Worked example: maximum gap near the Fermi level and maximum atomic spin moment of point defects in crystals that contain oxygen

Here 10 point defects in crystals that contain oxygen are compared by their maximum gap near the Fermi level and maximum atomic spin moment, each value calculated with WC as implemented in Quantum ESPRESSO. Before these calculations, all structures were relaxed with a different method, PBEsol.

\begin{tabular}{lrrrr}
\hline
crystal & crystal structure & defect & max. gap near the Fermi level (eV) & max. spin moment of an atom (μB) \\
\hline
Li2AlFeO4 & Pmn2\_1 & Fe-on-Al antisite, cell of 32 atoms & 0.83 & 3.578 \\
La2SO2 & P-3m1 & 25\% As, +3\% biaxial strain in the (0001) plane & 1.94 & 0.470 \\
SnO2 & P4\_2/mnm & F interstitial, cell of 25 atoms & 0.57 & 0.340 \\
LiCoO2 & R-3m & H interstitial, cell of 29 atoms & 0.71 & 0.260 \\
TiO2 & Pbcn & P-doped, cell of 24 atoms & 0.94 & 0.208 \\
Sr2TiO4 & Immm & Sr vacancy, −0.75\% biaxial strain in the (100) plane, cell of 34 atoms & 2.12 & 0.192 \\
SiCO4 & P2\_1 & Ga-doped, cell of 24 atoms & 5.20 & 0.169 \\
LiAlO2 & P3m1 & Pb-doped, cell of 36 atoms & 3.29 & 0.164 \\
La2Si3N4O3 & P-42\_1m & 16.7\% B & 2.42 & 0.121 \\
HfO2 & P2\_1/c & 12.5\% F & 3.50 & 0.080 \\
\hline
\end{tabular}

If the rows are compared pairwise, the one with the larger maximum gap near the Fermi level usually has the smaller maximum atomic spin moment. Against the tendency, the Fe-on-Al antisite in Li2AlFeO4 combines a larger maximum gap near the Fermi level than the F interstitial in SnO2 (0.83 eV against 0.57 eV) with a maximum atomic spin moment that is larger (3.578 μB against 0.340 μB). If only the 3 crystals that contain lithium are taken, the mean maximum atomic spin moment is 1.334 μB. Without them it is 0.226 μB.